### Films with (10-11) faces: computed mean nearest-neighbour distance and surface energy

Below you find the mean nearest-neighbour distance and surface energy for 9 films with (10-11) faces. The numbers are calculated values. We used SevenNet-0 in SevenNet 0.13.0.

| crystal | crystal structure | film | mean nearest-neighbour distance (Å) | surface energy (J/m²) |
|---|---|---|---|---|
| Bi(10-11) | R-3m | 7.5 Å | 3.065 | 0.2 |
| CaZn2Sb2(10-11) | P-3m1 | 13.8 Å | 2.780 | 0.3 |
| Al2O3(10-11) | R-3c | 4.0 Å | 1.741 | 1.8 |
| Al4Cd(10-11) | R-3m | 7.5 Å | 2.781 | 0.5 |
| VB2(10-11) | P6/mmm | 7.8 Å | 1.887 | 1.9 |
| Gd2SeO2(10-11) | P-3m1 | 9.0 Å | 2.354 | 1.2 |
| CaSnO3(10-11) | R-3 | 18.2 Å | 2.105 | 1.2 |
| CaSi2(10-11) | R-3m | 19.4 Å | 2.630 | 0.7 |
| Hf2CN4(10-11) | P-3m1 | 8.5 Å | 1.714 | 0.8 |

Compare the surface energy with the mean nearest-neighbour distance. On the whole, a higher surface energy comes with a smaller mean nearest-neighbour distance. Compare VB2(10-11) with Hf2CN4(10-11). The surface energy is 1.9 J/m² for VB2(10-11) and 0.8 J/m² for Hf2CN4(10-11). By the tendency, you would expect the opposite of what we find: the mean nearest-neighbour distance of VB2(10-11) is larger, 1.887 Å against 1.714 Å.